The volume per atom and maximum zone-centre phonon frequency without LO shift of crystals of space group I4_1/amd

The table below lists the volume per atom and maximum zone-centre phonon frequency without LO shift of 16 crystals of space group I4_1/amd. All values were calculated with r2SCAN in the unnamed plane-wave code.

```
crystal	volume per atom (Å³)	max. phonon at Γ, no LO shift (cm⁻¹)
LaSi2	21.837	426
ScVO4	11.717	939
LaVO4	15.202	884
YVO4	13.306	914
HfTiC2	11.378	635
HfCuN2	11.421	645
LaGa2	23.805	236
PaBr4	32.165	198
MgHfN2	11.155	576
CaAg2O2	15.343	559
MgWO4	12.680	998
PaCl4	27.047	318
CaHfN2	12.879	563
HfSiS4	20.869	586
CeO2	17.952	476
ZnAu2O4	14.167	708
```

In this table, a higher maximum zone-centre phonon frequency without LO shift mostly goes along with a smaller volume per atom. One exception is YVO4 compared with MgHfN2: its maximum zone-centre phonon frequency without LO shift is higher, 914 cm⁻¹ against 576 cm⁻¹, but its volume per atom of 13.306 Å³ is larger than the 11.155 Å³ of MgHfN2. Another case that does not follow the tendency is LaVO4 compared with HfTiC2. With 884 cm⁻¹, LaVO4 has the higher maximum zone-centre phonon frequency without LO shift of the two, against 635 cm⁻¹ for HfTiC2, but its volume per atom of 15.202 Å³ is larger than the 11.378 Å³ found for HfTiC2.